Listed below are 11 crystals of space group P-6m2 that contain fluorine with their mean nearest-neighbour distance and band gap, all calculated with PBEsol in VASP 6.6.1.

| crystal | mean nearest-neighbour distance (Å) | band gap (eV) |
|---|---|---|
| Mg2MoC2F | 2.0220 | 0.000 |
| ScZn2Se3F | 2.4859 | 0.925 |
| RbZnCO3F | 1.7259 | 0.988 |
| LaMg2Te3F | 2.7967 | 1.394 |
| HfGaN2F | 1.9655 | 1.561 |
| KCdCO3F | 1.7631 | 1.868 |
| KSrGeO3F | 2.0274 | 2.727 |
| KSrSiO3F | 1.9650 | 2.918 |
| RbSrCO3F | 1.8452 | 4.216 |
| KLaF4 | 2.3943 | 4.712 |
| LiLaF4 | 2.3518 | 5.317 |

Between mean nearest-neighbour distance and band gap, the table shows no evident link. At 2.7967 Å, the mean nearest-neighbour distance of LaMg2Te3F is the largest listed. RbZnCO3F sits at the other end with 1.7259 Å. Close in mean nearest-neighbour distance, at 2.0220 Å and 2.0274 Å, the crystals Mg2MoC2F and KSrGeO3F still differ markedly in band gap, with 0.000 eV and 2.727 eV.

Measured band gaps are usually larger than those calculated with PBEsol.